Below are the effective electron mass and density of 10 crystals of space group R3m, all calculated with LDA in CP2K.

| crystal | electron mass (mₑ) | density (g/cm³) |
|---|---|---|
| MgGaInO4 | 0.240 | 5.620 |
| ZrSnPb2O6 | 0.336 | 8.724 |
| Al4GaN5 | 0.372 | 3.962 |
| AlBN2 | 0.411 | 3.435 |
| MgAlGa3CdO8 | 0.268 | 5.617 |
| Sc3InSe3S3 | 0.554 | 4.442 |
| Sc4SbAs3Te4Se8 | 0.617 | 5.750 |
| GaInTeSe | 0.062 | 5.642 |
| MgZn3Se4 | 0.101 | 4.890 |
| Al8P7N | 0.335 | 2.478 |

ZrSnPb2O6 has the highest density in the table, at 8.724 g/cm³, and Al8P7N the lowest, at 2.478 g/cm³. For these crystals, the effective electron mass does not follow the density in any obvious way. On average, the density is 3.292 g/cm³ for the 3 crystals that contain nitrogen and 5.812 g/cm³ for the others.